For 8 vanadium-doped crystals, density of states near the Fermi level and substitution energy were calculated with HSE06, using the unnamed code. The results are collected below.

| crystal | crystal structure | defect | DOS within 0.4 eV of the Fermi level (states/eV per atom) | substitution energy (eV) |
|---|---|---|---|---|
| TiS | NiAs type | V-doped, cell of 36 atoms | 0.4 | 1.14 |
| Al | I4/mmm | V-doped, cell of 36 atoms | 0.4 | -0.53 |
| Cr23C6 | Fm-3m | V-doped, cell of 29 atoms | 0.5 | -1.67 |
| GaMo2C | P6_3/mmc | V-doped, cell of 32 atoms | 0.4 | -1.10 |
| Ru | hcp | V-doped, cell of 36 atoms | 0.6 | -0.79 |
| ZrB2 | P6/mmm | V-doped, cell of 24 atoms | 0.1 | 1.85 |
| Ti5Si3 | P6_3/mcm | V-doped, cell of 48 atoms | 0.4 | -0.15 |
| Ti2Rh | I4/mmm | V-doped, cell of 27 atoms | 0.3 | 0.53 |

Most crystals with a higher density of states near the Fermi level have a lower substitution energy, with some exceptions. Compare V-doped TiS and V-doped Ti2Rh. With 0.4 states/eV per atom, the density of states near the Fermi level of V-doped TiS is higher than the 0.3 states/eV per atom of V-doped Ti2Rh, yet its substitution energy, 1.14 eV, is higher than 0.53 eV. No crystal in the table exceeds the density of states near the Fermi level of V-doped Ru, 0.6 states/eV per atom, and none falls below that of V-doped ZrB2, 0.1 states/eV per atom. Only neutral defects are considered, and the reference for exchanged atoms is the pure elements.